Calculated degrees of spin polarisation near the Fermi level of crystals that contain iron

The degrees of spin polarisation near the Fermi level of 7 crystals that contain iron appear in the table that follows. They come from calculations with LDA, carried out in Elk. All geometries were taken from earlier relaxations with PBEsol. The mean atomic mass is not a result of the calculations. It follows directly from the chemical formula.

| crystal | structure | degree of spin polarisation (%) | mean atomic mass (u) |
|---|---|---|---|
| FeCo | CsCl type | 67.84 | 57.39 |
| FeO | rock salt | 73.18 | 35.92 |
| FeSe | NiAs type | 35.12 | 67.41 |
| Fe3Pd | Cu3Au type | 49.09 | 68.49 |
| GaFe2Au | Heusler | 53.85 | 94.60 |
| FePd | CsCl type | 86.98 | 81.13 |
| GaFeCo2 | Heusler | 20.00 | 60.86 |

Of all the crystals listed, FePd has the highest degree of spin polarisation near the Fermi level (86.98 %) and GaFeCo2 the lowest (20.00 %). Setting the degree of spin polarisation near the Fermi level against the mean atomic mass, we find no consistent pattern in these crystals.